The table holds 13 crystals that contain sulfur. It lists their density and volume per atom. Tblite was used to compute these with GFN1-xTB. Mean atomic mass is taken from the formula. It is not part of the computed results.

```
crystal	structure	density (g/cm³)	volume per atom (Å³)	mean atomic mass (u)
Nb2S5	I4/mmm	2.5	32.549	49
WS3	P6/mmm	4.2	27.636	70
ZrS2	Pca2_1	4.2	20.372	52
TiSeS	Cm	4.5	19.579	53
Zr3HfS8	P-42m	4.7	21.028	59
LiMo6S8	R-3	5.1	18.120	56
Mo4Se5S3	Cm	6.3	19.197	73
Nb2Mo2Se3S3	Pm	6.5	18.125	71
WS2	P4_2/mnm	7.4	18.661	83
W2Se3S	Pmn2_1	9.6	18.328	106
W2Se3S	P3m1	9.6	18.319	106
PtS	P4_2/m	10.6	17.787	114
Pt2SeS	P4/mmm	11.7	17.838	125
```

The density mostly grows with the mean atomic mass. A few crystals may break this pattern. WS3 and LiMo6S8 go against this tendency. WS3 has the higher mean atomic mass, 70 u against 56 u. Yet its density is lower, 4.2 g/cm³ against 5.1 g/cm³. Why is WS3 less dense than LiMo6S8 despite its heavier atoms? The answer is the volume per atom. It is 27.636 Å³ for WS3 and 18.120 Å³ for LiMo6S8. Density is the mean atomic mass over this volume. The volume difference is the whole reason. The 6 crystals that contain selenium have a mean density of 8.0 g/cm³. The remaining crystals average 5.5 g/cm³. The highest density belongs to Pt2SeS, with 11.7 g/cm³. The lowest belongs to Nb2S5, with 2.5 g/cm³.